**Calculated band gaps for crystals that contain oxygen**

For this report, 18 crystals that contain oxygen were studied. Their band gaps, as calculated with TPSS in VASP, are shown in the table. A separate method, PBE, was used to relax the crystal structures before these calculations were made. It should be said that the mean atomic mass is taken from the formula and not from the calculations.

<table>
<tr><th>crystal</th><th>mean atomic mass (u)</th><th>band gap (eV)</th></tr>
<tr><td>SiO2 (P4_12_12)</td><td>20</td><td>5.888</td></tr>
<tr><td>YAl3O6 (C2/m)</td><td>27</td><td>4.543</td></tr>
<tr><td>SiGeO4 (C222_1)</td><td>27</td><td>4.482</td></tr>
<tr><td>TiSiO4 (Pmma)</td><td>23</td><td>3.414</td></tr>
<tr><td>SnSiO4 (P2)</td><td>35</td><td>2.926</td></tr>
<tr><td>Ba2TaBiO6 (C2/m)</td><td>76</td><td>2.596</td></tr>
<tr><td>Ti2AgSbO6 (R3)</td><td>42</td><td>2.257</td></tr>
<tr><td>NbSbO5 (Cc)</td><td>42</td><td>2.254</td></tr>
<tr><td>ZrWO5 (I4mm)</td><td>51</td><td>1.494</td></tr>
<tr><td>LaGa2BO6 (R32)</td><td>39</td><td>1.273</td></tr>
<tr><td>Ta3VO10 (Pm)</td><td>54</td><td>1.053</td></tr>
<tr><td>TaW3O8 (Pmmm)</td><td>72</td><td>0.000</td></tr>
<tr><td>Zr2Ge2TeO (P4mm)</td><td>79</td><td>0.000</td></tr>
<tr><td>Ba2TiRuO6 (P4/mmm)</td><td>52</td><td>0.000</td></tr>
<tr><td>TiV2WO8 (Pm)</td><td>38</td><td>0.000</td></tr>
<tr><td>PbBiO2 (P6_3/mmc)</td><td>112</td><td>0.000</td></tr>
<tr><td>PbSbO2 (P6_3/mmc)</td><td>90</td><td>0.000</td></tr>
<tr><td>ZrNbO4 (P-4m2)</td><td>41</td><td>0.000</td></tr>
</table>

If the table is split, the 4 crystals that contain silicon give a mean band gap of 4.178 eV, and the remaining crystals give 1.105 eV. The mean atomic mass and the band gap tend to move in opposite directions, so a higher mean atomic mass usually comes with a smaller band gap. Ba2TaBiO6 and TiV2WO8 go against this tendency. Ba2TaBiO6 has the higher mean atomic mass of the two (76 u against 38 u), but its band gap (2.596 eV) is larger than that of TiV2WO8 (0.000 eV).